Mean nearest-neighbour distance and density for a set of crystals that contain tungsten

Listed below are 14 crystals that contain tungsten together with their mean nearest-neighbour distance and density, as calculated in VASP 6.6.1 at the optPBE-vdW level. The column of mean atomic masses needs no calculation, since it comes straight from the formula.

| crystal | structure | mean nearest-neighbour distance (Å) | density (g/cm³) | mean atomic mass (u) |
|---|---|---|---|---|
| WS2 | P6_3/mmc | 2.432 | 7.26 | 82.7 |
| WS2 | R3m | 2.432 | 7.26 | 82.7 |
| ZrTiW2N2 | Amm2 | 2.069 | 11.01 | 89.1 |
| ZrVW2N2 | Amm2 | 2.040 | 11.41 | 89.6 |
| ZrNbW2N2 | Amm2 | 2.093 | 11.62 | 96.6 |
| ZrW2MoN2 | Amm2 | 2.078 | 11.95 | 97.1 |
| WB | I4_1/amd | 2.119 | 15.25 | 97.3 |
| VW | Fd-3m | 2.684 | 13.10 | 117.4 |
| W4Te5S3 | Cm | 2.564 | 8.45 | 122.5 |
| W3Te4S2 | P1 | 2.576 | 8.38 | 125.1 |
| NbW | Fd-3m | 2.807 | 13.49 | 138.4 |
| WTe2 | R3m | 2.757 | 8.94 | 146.3 |
| WTe2 | P6_3/mmc | 2.757 | 9.00 | 146.3 |
| TaW | Fd-3m | 2.812 | 17.70 | 182.4 |

Of the crystals listed, TaW has the largest mean nearest-neighbour distance (2.812 Å) and ZrVW2N2 the smallest (2.040 Å). As a general trend, a crystal with a larger mean nearest-neighbour distance tends to have a higher mean atomic mass too. One case running against this is WS2 (P6_3/mmc), whose mean nearest-neighbour distance (2.432 Å) exceeds that of ZrW2MoN2 (2.078 Å) while its mean atomic mass (82.7 u) is lower than that of ZrW2MoN2 (97.1 u). Compare NbW and TaW: their mean nearest-neighbour distances are almost equal, at 2.807 Å and 2.812 Å, whereas their mean atomic masses differ markedly, at 138.4 u and 182.4 u. The series VW 2.684 Å, NbW 2.807 Å, TaW 2.812 Å replaces one element by the next one down its group, and the mean nearest-neighbour distance grows each time.